I calculated the basal-plane product of resistivity and mean free path, mean nearest-neighbour distance and Fermi velocity of 7 crystals of space group R3m with PBEsol, running Quantum ESPRESSO, and set out the values in the table below.

| crystal | basal-plane product of resistivity and mean free path (×10⁻¹⁶ Ω m²) | mean nearest-neighbour distance (Å) | mean Fermi velocity (×10⁵ m/s) |
|---|---|---|---|
| Ti2AlC | 13.15 | 2.283 | 4.078 |
| TiVCN | 8.04 | 2.069 | 4.424 |
| Ta2AlC | 9.71 | 2.331 | 5.649 |
| ZrHfN2 | 12.43 | 2.105 | 6.368 |
| TiNbCN | 7.18 | 2.145 | 6.419 |
| HfTiCN | 9.66 | 2.186 | 6.726 |
| TiTaCN | 7.01 | 2.149 | 6.842 |

The largest basal-plane product of resistivity and mean free path in the table belongs to Ti2AlC and the smallest to TiTaCN. There is a tendency, though not a strict one, for the basal-plane product of resistivity and mean free path to decrease as the Fermi velocity increases. I note an exception in ZrHfN2 and TiVCN. Although ZrHfN2 has a higher Fermi velocity (6.368 ×10⁵ m/s) than TiVCN (4.424 ×10⁵ m/s), its basal-plane product of resistivity and mean free path of 12.43 ×10⁻¹⁶ Ω m² is larger than the 8.04 ×10⁻¹⁶ Ω m² found for TiVCN. The series TiVCN 8.04 ×10⁻¹⁶ Ω m², TiNbCN 7.18 ×10⁻¹⁶ Ω m², TiTaCN 7.01 ×10⁻¹⁶ Ω m² differs in a single element, taken from successive rows of one group, and the basal-plane product of resistivity and mean free path drops steadily along it.